# Calculated maximum zone-centre phonon frequency without LO shift and minimum direct gap across crystals that contain indium

Below are calculated maximum zone-centre phonon frequency without LO shift and minimum direct gap for 9 crystals that contain indium. The calculations used PBEsol and ran in VASP.

```
crystal      structure  max. phonon at Γ, no LO shift (cm⁻¹)  minimum direct gap (eV)
NaIn3P2Te2       P-4m2                                304.30                      0.4
YSc3In2N6         C2/m                                601.76                      0.7
YScIn2N4            Cm                                574.34                      1.3
AlIn3Sb3P          R3m                                352.77                      0.2
Al4InN5            R3m                                839.69                      1.3
AlInP2          Pmn2_1                                425.24                      1.5
Mg2Al3InO8        R-3m                                690.04                      3.6
Al2Ga2InAs5      I-4m2                                373.71                      0.6
ScGa2InO6         P3m1                                708.83                      2.0
```

At the top for minimum direct gap stands Mg2Al3InO8, with 3.6 eV. At the bottom stands AlIn3Sb3P, with 0.2 eV. As a rule, the minimum direct gap goes up with the maximum zone-centre phonon frequency without LO shift. It is a tendency, not a law. YSc3In2N6 and AlInP2 go against the trend. The maximum zone-centre phonon frequency without LO shift is 601.76 cm⁻¹ for YSc3In2N6 and 425.24 cm⁻¹ for AlInP2. But the minimum direct gap is 0.7 eV for YSc3In2N6 and 1.5 eV for AlInP2, so it is smaller for YSc3In2N6.